### Films that contain mercury: mean nearest-neighbour distance, ionisation energy and electron affinity

The table lists mean nearest-neighbour distance, ionisation energy and electron affinity for 10 films that contain mercury, calculated with r2SCAN in the unnamed plane-wave code.

| crystal | crystal structure | film | mean nearest-neighbour distance (Å) | ionisation energy (eV) | electron affinity (eV) |
|---|---|---|---|---|---|
| MgZnHgTe3(11-20) | P3m1 | 4.5 Å | 2.653 | 5.655 | 3.24 |
| ZnHgTeSe(11-20) | P3m1 | 4.3 Å | 2.494 | 5.797 | 3.38 |
| HgTe(110) | zinc blende | 4.6 Å | 2.761 | 5.203 | 3.65 |
| GaHgSbTe(11-20) | R3m | 4.4 Å | 2.640 | 5.254 | 3.84 |
| Ga10Hg5Se6S4(010) | – | 9 Å, S at the surface | 2.513 | 5.225 | 4.01 |
| Ga10Hg5Te4Se6(010) | – | 9 Å, Te at the surface | 2.611 | 4.911 | 4.12 |
| InHgPSe(11-20) | R3m | 6.3 Å | 2.520 | 5.585 | 4.25 |
| ZnHgSe2(100) | Pna2_1 | 7.2 Å | 2.443 | 5.774 | 4.37 |
| CdHgS2(100) | Pna2_1 | 14.3 Å | 2.499 | 5.960 | 4.80 |
| Mg2ZnHgO4(010) | Amm2 | 15.9 Å | 1.972 | 5.812 | 5.04 |

- The largest mean nearest-neighbour distance in the table belongs to HgTe(110) (2.761 Å), the smallest to Mg2ZnHgO4(010) (1.972 Å).
- As a rule, though not without exceptions, the mean nearest-neighbour distance is smaller for crystals whose ionisation energy is higher.
- The tendency does not hold for MgZnHgTe3(11-20) and Ga10Hg5Se6S4(010). Although the ionisation energy of MgZnHgTe3(11-20) is higher (5.655 eV compared with 5.225 eV), its mean nearest-neighbour distance of 2.653 Å is larger than the 2.513 Å of Ga10Hg5Se6S4(010).
- The comparison of CdHgS2(100) with ZnHgSe2(100) also runs against the tendency. The ionisation energy of CdHgS2(100) is higher (5.960 eV versus 5.774 eV), but its mean nearest-neighbour distance is larger (2.499 Å versus 2.443 Å).
- With ionisation energies of 5.797 eV and 5.812 eV, ZnHgTeSe(11-20) and Mg2ZnHgO4(010) are almost alike in this respect, but the mean nearest-neighbour distance is 2.494 Å for ZnHgTeSe(11-20) and 1.972 Å for Mg2ZnHgO4(010).